Computed elastic constant C12, longitudinal speed of sound, elastic constant C44 and minimum optical phonon frequency for crystals of space group P-43m that contain tin

The following table gives calculated values for 6 crystals of space group P-43m that contain tin. The elastic constant C12, longitudinal speed of sound, elastic constant C44 and minimum optical phonon frequency were computed with PET-OMAD-S, and all runs were performed with UPET 0.3.1.

| crystal | C12 (GPa) | longitudinal speed of sound (km/s) | C44 (GPa) | min. optical phonon at Γ (cm⁻¹) |
|---|---|---|---|---|
| Si5Sn3 | 49.5 | 5.056 | 39.31 | 59.37 |
| In7Au4Sn | 59.3 | 2.923 | 14.29 | 43.15 |
| Si7Sn | 60.1 | 6.660 | 52.14 | 82.78 |
| Mg4SnN4 | 60.8 | 7.545 | 71.61 | 188.44 |
| SiSn3C4 | 107.9 | 6.505 | 114.32 | 130.82 |
| SnC7 | 182.6 | 9.995 | 236.97 | 311.26 |

Where the minimum optical phonon frequency is higher, the elastic constant C44 is usually higher too. One departure from the trend concerns Mg4SnN4 and SiSn3C4. With a minimum optical phonon frequency of 188.44 cm⁻¹, Mg4SnN4 lies above SiSn3C4 at 130.82 cm⁻¹, but its elastic constant C44, 71.61 GPa, is lower than that of SiSn3C4, 114.32 GPa. The values of elastic constant C44 are bounded by those of SnC7 and In7Au4Sn, at 236.97 GPa and 14.29 GPa respectively.